## Computed Fermi velocity and density of states near the Fermi level for a set of crystals that contain titanium

For 12 crystals that contain titanium, the Fermi velocity and density of states near the Fermi level were computed with SCAN. The program used was VASP 6.6.1. The table summarises the results. The geometry of each crystal was fixed in advance by a relaxation with r2SCAN. Only the mean atomic mass is not a calculated quantity here, as it follows from the formula.

```
crystal,structure,mean atomic mass (u),mean Fermi velocity (×10⁵ m/s),DOS within 0.2 eV of the Fermi level (states/eV per atom)
MgTi2Ga,I-4m2,47,1.83,1.21
Ti2AlCu,Cmmm,47,3.20,0.91
TiAlCoCu,Pmm2,49,3.35,0.70
ZrTiSiGe,Pmmm,60,3.85,0.45
TiTaRhRu,P4mm,108,3.93,0.75
TiVSi2,Pmmm,39,4.10,0.65
TiNbMo2,Imm2,83,4.37,0.81
TiTaSiC,R3m,67,4.57,0.57
TiVN2,R-3m,32,4.71,0.53
TiMoN2,R-3m,43,5.35,0.52
TiMoC2,R-3m,42,5.47,0.32
ZrTiN2,R-3m,42,6.87,0.39
```

Of the crystals in the table, ZrTiN2 has the highest Fermi velocity, 6.87 ×10⁵ m/s, and MgTi2Ga has the lowest, 1.83 ×10⁵ m/s. In most cases, a crystal whose density of states near the Fermi level is higher has a Fermi velocity that is lower. Not every crystal fits this picture. For TiNbMo2 the density of states near the Fermi level is 0.81 states/eV per atom, which is higher than the 0.45 states/eV per atom of ZrTiSiGe, but for ZrTiSiGe the Fermi velocity is 3.85 ×10⁵ m/s, and that of TiNbMo2, 4.37 ×10⁵ m/s, is higher. If we separate the 3 crystals that contain nitrogen from the rest, we find an average Fermi velocity of 5.64 ×10⁵ m/s for this group and 3.85 ×10⁵ m/s for the remaining crystals.